Crystals of two elements: density and volume per atom

For 17 crystals of two elements we computed the density and volume per atom with PBEsol+D4 in GPAW 26.7.0, and the results are collected in the table. Unlike the other columns, the mean atomic mass needs no calculation. It follows from the formula.

```
crystal	structure	mean atomic mass (u)	density (g/cm³)	volume per atom (Å³)
TaW	Cmmm	182.39	18.5	16.36
PbSe	rock salt	143.09	8.6	27.57
HfC	NiAs type	95.25	13.0	12.17
KI	rock salt	83.00	3.3	41.49
Ti3Sn	Fm-3m	65.58	6.4	16.98
AlRu	CsCl type	64.03	8.2	13.03
MoP	WC type	63.46	7.6	13.95
ScAs	rock salt	59.94	5.1	19.43
KBr	rock salt	59.50	2.9	34.17
TiCo	CsCl type	53.40	7.1	12.53
ZnS	wurtzite	48.72	4.3	18.88
KCl	rock salt	37.27	2.1	29.61
TiO	WC type	31.93	5.7	9.37
MgS3	Pmm2	30.12	2.8	17.67
TiB2	P6/mmm	23.16	4.7	8.25
BP	zinc blende	20.89	3.1	11.37
MgB2	P6/mmm	15.31	2.7	9.34
```

The density and the mean atomic mass broadly move together here. Where the density is higher, the mean atomic mass is mostly higher too. Compare TiCo with KI. Although TiCo has a higher density (7.1 g/cm³ versus 3.3 g/cm³), its mean atomic mass is lower (53.40 u versus 83.00 u). KI loses on density because its atoms take up more room, 41.49 Å³ per atom compared with 12.53 Å³ for TiCo. Their greater mass does not make up for that. Averaged over the 3 crystals that contain potassium, the density is 2.8 g/cm³. For the remaining crystals the average is 7.0 g/cm³. Moving one element down its group gives the series KCl 2.1 g/cm³, KBr 2.9 g/cm³, KI 3.3 g/cm³, and the density increases at every step.